Results for crystals of space group Imm2: band gaps

The following table gives calculated values for 6 crystals of space group Imm2: the band gaps, obtained with LDA in Quantum ESPRESSO 7.5. These calculations use structures that had already been relaxed with PBEsol. Unlike the other columns, the mean atomic mass comes from the formula alone and was not calculated.

| crystal | band gap (eV) | mean atomic mass (u) |
|---|---|---|
| AlGa2N3 | 2.49 | 34.7 |
| CaMgTi2O6 | 2.36 | 25.6 |
| AlGa2P3 | 1.47 | 43.2 |
| Si5Ge | 0.46 | 35.5 |
| GaIn4As4N | 0.00 | 84.3 |
| HfNb3N4 | 0.00 | 64.2 |

The mean atomic mass mostly runs against the band gap: crystals with a larger band gap generally show a lower mean atomic mass. Not every pair follows the tendency. AlGa2N3 has the larger band gap (2.49 eV, compared with 2.36 eV for CaMgTi2O6), yet its mean atomic mass is higher (34.7 u, compared with 25.6 u).